# Ionisation energy, electron affinity and minimum direct gap across films that contain caesium

Below are calculated values of the ionisation energy, electron affinity and minimum direct gap for 9 films that contain caesium. The method throughout was HSE06@PBE, run in GPAW 26.7.0. The geometries used here come from an earlier relaxation with PBE.

```
crystal         crystal structure                     film  ionisation energy (eV)  electron affinity (eV)  minimum direct gap (eV)
Cs2PdC2(11-20)              P-3m1                    8.6 Å                     3.3                     1.5                     2.27
Cs2PbCl6(110)               Fm-3m                    7.7 Å                     8.3                     5.6                     2.74
Cs2HF(11-20)                 R-3m                    8.8 Å                     3.8                     0.7                     3.17
CsRbH2(11-20)                R-3m                    4.4 Å                     3.9                     0.7                     3.19
CsTlICl(110)                 P4mm                    7.0 Å                     5.5                     1.5                     4.03
CsKSnCl6(110)               F-43m                    7.4 Å                     8.2                     4.1                     4.07
Cs2KI3(001)                     –  11 Å, Cs at the surface                     5.7                     1.0                     4.68
CsAlBr4(001)                 Pnma                    5.1 Å                     7.6                     2.0                     5.64
CsKF2(110)                 P4/mmm                   11.7 Å                     6.9                     0.7                     6.28
```

There is a general tendency in the table for a higher ionisation energy to go with a larger electron affinity, although it does not hold for every pair. CsKF2(110) goes against this: its ionisation energy is higher than that of Cs2PdC2(11-20) (6.9 eV against 3.3 eV), yet its electron affinity is smaller (0.7 eV against 1.5 eV). Mean electron affinity: 3.7 eV for the 3 crystals that contain chlorine, 1.1 eV for all the others.